For this sheet I ran PBEsol calculations in the unnamed plane-wave code on 16 crystals of space group C2/m that contain oxygen. The table gives the resulting formation energy, shear modulus and transverse speed of sound.

```
crystal	formation energy (eV/atom)	shear modulus (GPa)	transverse speed of sound (km/s)
Nb2Mn2O7	-2.186	15.9	1.890
In2Ag3BiO6	-0.966	27.2	1.895
HfGeO4	-2.545	33.3	2.210
LaGa2Ag3O6	-1.515	38.0	2.328
ZrGeO4	-2.523	28.9	2.438
SrW2O6	-2.433	48.4	2.568
CaMgCdO3	-2.183	33.4	2.749
NbO2	-2.580	46.5	2.994
Li3InCo2O6	-1.565	57.1	3.244
Ce3ZrO8	-3.470	84.3	3.455
ScGa4In3O12	-2.030	77.2	3.512
Mg2V2O7	-2.592	43.3	3.626
Zn2AlGa2InO8	-1.961	79.9	3.655
Al2Ga2SiO8	-2.528	90.7	4.543
MgVO2	-2.211	109.5	4.779
Mg5Zn2O7	-2.372	106.4	4.805
```

The formation energy is highest for In2Ag3BiO6, with -0.966 eV/atom, and lowest for Ce3ZrO8, with -3.470 eV/atom. Knowing the transverse speed of sound of a crystal in this table tells me little about its formation energy.

Although Ce3ZrO8 and ScGa4In3O12 have nearly equal transverse speeds of sound, 3.455 km/s and 3.512 km/s, their formation energies of -3.470 eV/atom and -2.030 eV/atom are clearly different. Averaged over the 4 crystals that contain indium, the formation energy is -1.631 eV/atom. The remaining crystals average -2.428 eV/atom.